### Calculated density and volume per atom for crystals that contain niobium

Calculations with PBEsol in Quantum ESPRESSO 7.5 provide the density and volume per atom of the 9 crystals that contain niobium compiled below. The column for mean atomic mass is derived from the formula and does not depend on the calculations.

| crystal | density (g/cm³) | mean atomic mass (u) | volume per atom (Å³) |
|---|---|---|---|
| Ta2Nb (CdI2 type) | 13.901 | 151.6 | 18.110 |
| Ta2NbN3 (P-6m2) | 12.968 | 82.8 | 10.603 |
| TaNbN2 (P-6) | 11.163 | 75.5 | 11.226 |
| ZrHf2NbN4 (P-6m2) | 11.042 | 74.6 | 11.225 |
| NbAl2Ru (I-4m2) | 6.891 | 62.0 | 14.936 |
| TaNbSi2C4 (P3m1) | 6.461 | 47.3 | 12.146 |
| Sr2NbGaO6 (P4/mmm) | 5.822 | 43.4 | 12.376 |
| BaCaTiNbO6 (Pmmm) | 5.477 | 41.4 | 12.557 |
| LiLaNb2O7 (I-4m2) | 5.036 | 40.3 | 13.298 |

Among the entries, the highest density belongs to Ta2Nb, at 13.901 g/cm³, and the lowest to LiLaNb2O7, at 5.036 g/cm³. Without exception, the order of the crystals by mean atomic mass matches their order by density. The 3 crystals that contain oxygen have a mean density of 5.445 g/cm³, the others one of 10.404 g/cm³.